**Calculated density of states near the Fermi level, surface energy and mean nearest-neighbour distance of films that contain titanium**

Using VASP at the r2SCAN level, we have calculated the density of states near the Fermi level, surface energy and mean nearest-neighbour distance of 14 films that contain titanium. The results are collected in the table below.

```
crystal           crystal structure    film  DOS within 0.2 eV of the Fermi level (states/eV per atom)  surface energy (J/m²)  mean nearest-neighbour distance (Å)
TiTa2C3(001)                   Immm   9.3 Å                                                      0.322                    3.8                                2.155
TiRuO4(001)                  P2_1/c   7.3 Å                                                      0.417                    1.5                                1.880
Ti5VN6(100)                    C2/m  12.6 Å                                                      0.440                    1.3                                2.053
ZrTiNbN3(010)                  Imm2   4.4 Å                                                      0.453                    1.4                                2.152
TiNiGe2(100)                 Pmn2_1   3.9 Å                                                      0.460                    1.1                                2.439
TiAl3(111)               Cu3Au type   6.8 Å                                                      0.515                    1.2                                2.739
TiAlN2(11-20)                  R-3m   4.3 Å                                                      0.553                    3.2                                2.018
TiRu(110)                 CsCl type   4.3 Å                                                      0.716                    2.6                                2.516
TiTa2Si3Ge3(001)                 C2   6.7 Å                                                      0.842                    2.2                                2.581
Ti2Ni2SiGe(010)              P2_1/m   7.3 Å                                                      0.896                    2.5                                2.362
TiGaNi(10-10)                 P-62m   5.8 Å                                                      0.996                    2.4                                2.463
TiMo(010)                      Cmmm   4.6 Å                                                      1.163                    2.4                                2.637
Ti2AlCu(001)                 P2_1/m   7.5 Å                                                      1.589                    2.6                                2.614
Ti3Sn(0001)                P6_3/mmc   4.7 Å                                                      1.855                    1.6                                2.767
```

Of the crystals considered, Ti3Sn(0001) has the highest density of states near the Fermi level, at 1.855 states/eV per atom, whereas TiTa2C3(001) has the lowest, at 0.322 states/eV per atom. In broad terms, the density of states near the Fermi level tends to be higher where the mean nearest-neighbour distance is larger. Comparing TiAl3(111) with TiGaNi(10-10) illustrates a departure from the trend. With a mean nearest-neighbour distance of 2.739 Å against 2.463 Å, TiAl3(111) might be expected to follow the pattern, yet its density of states near the Fermi level of 0.515 states/eV per atom is lower than the 0.996 states/eV per atom found for TiGaNi(10-10). The tendency is broken too by TiTa2C3(001) relative to TiAlN2(11-20): despite the larger mean nearest-neighbour distance of TiTa2C3(001) (2.155 Å, against 2.018 Å for TiAlN2(11-20)), the density of states near the Fermi level of TiTa2C3(001) (0.322 states/eV per atom) is lower than that of TiAlN2(11-20) (0.553 states/eV per atom). A mean density of states near the Fermi level of 0.482 states/eV per atom is obtained for the 3 crystals that contain nitrogen, as opposed to 0.888 states/eV per atom for the rest of the set. Comparing TiAl3(111) with Ti3Sn(0001), the mean nearest-neighbour distance is almost unchanged (2.739 Å and 2.767 Å), yet the density of states near the Fermi level separates them clearly, with 0.515 states/eV per atom and 1.855 states/eV per atom.